Values of minimum direct gaps for 8 crystals that contain calcium. They were calculated in CP2K with PBE+D3(BJ). The mean atomic mass is not a calculated result. It follows from the formula.

| crystal | structure | mean atomic mass (u) | minimum direct gap (eV) |
|---|---|---|---|
| CaF2 | fluorite | 26.0 | 7.425 |
| CsCaF3 | cubic perovskite | 46.0 | 7.035 |
| SrCaF4 | P4/nmm | 33.9 | 5.490 |
| CaMg2Cl6 | C2/m | 33.5 | 5.089 |
| Ca2SnPbF8 | P4mm | 46.5 | 3.392 |
| Ca2TeSe | P4/nmm | 71.7 | 1.499 |
| Ca2Sb2Te5 | P-3m1 | 106.9 | 0.415 |
| SrCa3Zn2P4 | Amm2 | 46.3 | 0.281 |

- The minimum direct gap mostly runs against the mean atomic mass. A higher mean atomic mass tends to mean a smaller minimum direct gap.
- An example that breaks the trend is CsCaF3, whose mean atomic mass of 46.0 u is higher than the 33.5 u of CaMg2Cl6, but whose minimum direct gap of 7.035 eV is larger than the 5.089 eV of CaMg2Cl6.
- The largest minimum direct gap is that of CaF2, at 7.425 eV. The smallest minimum direct gap is that of SrCa3Zn2P4, at 0.281 eV.